This entry collects calculated values of the mean nearest-neighbour distance and surface energy for 17 films that contain silicon. All calculations were carried out in MACE 0.3.16 at the MACE-MPA-0 level.

\begin{tabular}{lrrrr}
\hline
crystal & crystal structure & film & mean nearest-neighbour distance (Å) & surface energy (J/m²) \\
\hline
SiO2(0001) & P3\_221 & 7.4 Å & 1.592 & 2.197 \\
Si2GeSnC2(11-20) & P3m1 & 3.5 Å & 1.933 & 0.699 \\
CoNiSi2(100) & Pmn2\_1 & 4.8 Å & 2.240 & 2.000 \\
CoNiSi4(100) & P4/nmm & 7.5 Å & 2.305 & 1.399 \\
Co2NiSi6(001) & Immm & 22.5 Å & 2.311 & 1.518 \\
NiIrSi2(100) & Pmn2\_1 & 5.2 Å & 2.316 & 1.897 \\
CoPtSi4(11-20) & R-3m & 5.9 Å & 2.328 & 1.350 \\
NiIrRuSi6(100) & Imm2 & 3.9 Å & 2.369 & 1.286 \\
NiPtSi2(110) & P4mm & 4.6 Å & 2.369 & 0.790 \\
NiPdSi2(100) & P2\_1 & 9.0 Å & 2.371 & 1.047 \\
TiNiSi4(101) & P4/mmm & 12.6 Å & 2.373 & 1.274 \\
PdSi(001) & P2\_13 & 9.8 Å & 2.481 & 0.739 \\
WSi2(110) & I4/mmm & 11.4 Å & 2.546 & 1.998 \\
ZrSi(001) & Pnma & 7.9 Å & 2.551 & 2.206 \\
CePtSi2(001) & Cmcm & 8.5 Å & 2.567 & 1.150 \\
TiSiGe(001) & C2/c & 4.3 Å & 2.577 & 1.467 \\
HfTiSi2Ge2(110) & F222 & 8.6 Å & 2.580 & 1.817 \\
\hline
\end{tabular}

Comparing the mean nearest-neighbour distance with the surface energy across the table reveals no evident trend.